The static permittivity and basal-plane lattice thermal conductivity at 300 K of 7 crystals of two elements were calculated with PBEsol in VASP 6.6.1 and are gathered in the table that follows.

```
crystal,structure,static relative permittivity,basal-plane lattice thermal conductivity at 300 K (W/(m K))
B6O,R-3m,6.44,264
AlAs,wurtzite,11.54,58
Si9Ge,I-4,13.67,45
TeO3,R-3c,14.23,42
GeO2,I-42d,5.24,11
GeO2,P3_121,6.38,5
La2Se3,P-3m1,20.25,1
```

No consistent pattern links the static permittivity to the basal-plane lattice thermal conductivity at 300 K among these crystals. The static permittivity ranges from 5.24 for GeO2 (I-42d) to 20.25 for La2Se3.